The following table presents calculated values of the band gap, shear modulus and transverse speed of sound for 10 crystals of space group P31m. The calculations were performed in the unnamed code with PBEsol.

| crystal | band gap (eV) | shear modulus (GPa) | transverse speed of sound (km/s) |
|---|---|---|---|
| Mg3SiGe2P3N3 | 1.417 | 41.42 | 3.6 |
| B6P5N | 0.745 | 177.10 | 7.6 |
| Al6PN5 | 3.138 | 95.84 | 5.6 |
| Sc3Al3In5BN12 | 0.997 | 62.37 | 3.5 |
| Si2SnC | 0.212 | 69.21 | 3.9 |
| SiGe6Sn5 | 0.000 | 33.55 | 2.5 |
| AlIn5N6 | 0.260 | 62.20 | 3.1 |
| Li2Al3AgTe6 | 0.360 | 14.34 | 1.7 |
| Al3In3SbAs3P2 | 0.726 | 31.40 | 2.6 |
| GaB5P6 | 0.840 | 129.07 | 6.2 |

In most cases, a higher shear modulus is accompanied by a higher transverse speed of sound. Sc3Al3In5BN12 departs from this tendency: its shear modulus is higher than that of Mg3SiGe2P3N3 (62.37 GPa against 41.42 GPa), yet its transverse speed of sound is lower (3.5 km/s against 3.6 km/s).

Of the crystals in the table, B6P5N has the highest shear modulus (177.10 GPa) and Li2Al3AgTe6 the lowest (14.34 GPa). Averaged over the 3 crystals that contain boron, the shear modulus is 122.85 GPa. For the others, the mean is 49.71 GPa.